## Mean nearest-neighbour distance and density of crystals that contain tellurium

For 8 crystals that contain tellurium, the mean nearest-neighbour distance and density were calculated with r2SCAN+D3(BJ), using VASP, and the results are collected in the following table. The mean atomic mass given in the table is not a result of the calculations but follows directly from the formula.

| crystal | mean atomic mass (u) | mean nearest-neighbour distance (Å) | density (g/cm³) |
|---|---|---|---|
| HgPbTe2 (P3m1) | 165.75 | 2.8930 | 7.184 |
| TiPtTeSe3 (Pm) | 101.24 | 2.5061 | 7.404 |
| BiSb2AsTe5Se (Cm) | 124.44 | 2.9006 | 6.594 |
| AlPTe4 (I222) | 94.73 | 2.5003 | 4.595 |
| In3Te4 (C2/m) | 122.12 | 2.9325 | 6.524 |
| Pt2TeSe3 (P-3m1) | 125.78 | 2.5644 | 9.679 |
| HfPt2TeSe5 (Cm) | 121.23 | 2.5499 | 8.490 |
| LaTe2 (Pa-3) | 131.37 | 3.2215 | 5.628 |

The table shows a broad tendency for the mean atomic mass to follow the mean nearest-neighbour distance: where the mean nearest-neighbour distance is larger, the mean atomic mass is usually higher too. In3Te4 departs from this tendency. Its mean nearest-neighbour distance is larger than that of HgPbTe2 (2.9325 Å against 2.8930 Å), yet its mean atomic mass is lower (122.12 u against 165.75 u). For HgPbTe2 and BiSb2AsTe5Se the mean nearest-neighbour distance is practically the same (2.8930 Å and 2.9006 Å), whereas the mean atomic mass is not (165.75 u and 124.44 u).